### The mean nearest-neighbour distance and surface energy of films with (010) faces

The table lists the mean nearest-neighbour distance and surface energy of 11 films with (010) faces, calculated with PET-OMat-S in UPET.

```
crystal          crystal structure   film  mean nearest-neighbour distance (Å)  surface energy (J/m²)
FeNiB2(010)                   Amm2  7.3 Å                                1.931                   2.85
Ti6CN5(010)                   C2/m  4.5 Å                                2.075                   2.76
Sc3InN4(010)                P2_1/m  6.5 Å                                2.092                   2.10
Al2GaIn2P5(010)                 Cm  4.0 Å                                2.359                   0.57
NiPdGe2(010)                P2_1/m  7.1 Å                                2.383                   1.12
AlGaIn3P5(010)                  Cm  4.0 Å                                2.385                   0.53
Pt2SiGe(010)                P2_1/m  3.6 Å                                2.447                   0.81
Ga4Sb2AsP(010)                  Cm  6.2 Å                                2.480                   0.51
TiSi(010)                     Cmmm  4.1 Å                                2.617                   1.03
Ge2BiSbTe5(010)                 Cm  9.3 Å                                2.847                   0.14
CaLa5(010)                    C2/m  3.8 Å                                3.496                   0.83
```

The surface energy ranges from 0.14 J/m² for Ge2BiSbTe5(010) to 2.85 J/m² for FeNiB2(010). A higher surface energy tends to go with a smaller mean nearest-neighbour distance, although not in every case.

Take TiSi(010) and Al2GaIn2P5(010). The surface energy of TiSi(010) is higher, 1.03 J/m² against 0.57 J/m², but its mean nearest-neighbour distance, 2.617 Å, is larger than that of Al2GaIn2P5(010), 2.359 Å. Of the entries, 3 contain phosphorus. Their surface energy averages 0.54 J/m², against 1.46 J/m² for the others.